# Maximum zone-centre phonon frequency without LO shift, formation energy and minimum optical phonon frequency of crystals that contain titanium

We calculated the maximum zone-centre phonon frequency without LO shift, formation energy and minimum optical phonon frequency of 14 crystals that contain titanium with SevenNet-0. The calculations used SevenNet. The table gives the results.

| crystal | structure | max. phonon at Γ, no LO shift (cm⁻¹) | formation energy (eV/atom) | min. optical phonon at Γ (cm⁻¹) |
|---|---|---|---|---|
| Sr2HfTiO6 | Pmm2 | 744 | -3.28 | -146.29 |
| HfTi2N2O | I4mm | 572 | -1.99 | 57.88 |
| ZrTiNbO6 | P3m1 | 466 | -2.83 | 94.16 |
| Ti2Ta2NbIr5 | P4/mmm | 170 | -0.68 | 30.71 |
| TiTaCo9Mo | P4mm | 229 | -0.18 | 78.91 |
| KSrTi2O6 | P4/mmm | 700 | -2.74 | -142.18 |
| TiAl2Co2Ni | P-4m2 | 493 | -0.04 | 47.55 |
| TiWSi2 | Pmc2_1 | 391 | -0.55 | 90.13 |
| Zr2TiN3 | P2_1/m | 517 | -1.70 | 119.55 |
| KScTi2O6 | Pmm2 | 767 | -3.00 | -87.21 |
| HfTiO4 | C2/m | 773 | -3.31 | 15.18 |
| TiVGe4 | F222 | 251 | -0.33 | 77.09 |
| LiTi2AlO6 | P4/mmm | 828 | -2.29 | -317.23 |
| TiCo2RuSi4 | R-3m | 390 | -0.57 | 123.69 |

- LiTi2AlO6 has the highest maximum zone-centre phonon frequency without LO shift, 828 cm⁻¹. Ti2Ta2NbIr5 has the lowest maximum zone-centre phonon frequency without LO shift, 170 cm⁻¹.
- A trend links the two properties. When the maximum zone-centre phonon frequency without LO shift is higher, the formation energy is usually lower.
- TiAl2Co2Ni and Ti2Ta2NbIr5 go against this trend. The maximum zone-centre phonon frequency without LO shift of TiAl2Co2Ni is higher (493 cm⁻¹ against 170 cm⁻¹). Yet its formation energy is higher: -0.04 eV/atom against -0.68 eV/atom.
- Another exception involves HfTi2N2O and ZrTiNbO6. HfTi2N2O has the higher maximum zone-centre phonon frequency without LO shift, with 572 cm⁻¹ compared with 466 cm⁻¹ for ZrTiNbO6. Even so, its formation energy of -1.99 eV/atom is higher than the -2.83 eV/atom of ZrTiNbO6.
- The 7 crystals that contain oxygen have a mean maximum zone-centre phonon frequency without LO shift of 693 cm⁻¹. The others have a mean of 349 cm⁻¹.

In the phonon table, a negative frequency represents an imaginary one. An imaginary frequency implies that the structure is unstable in this form.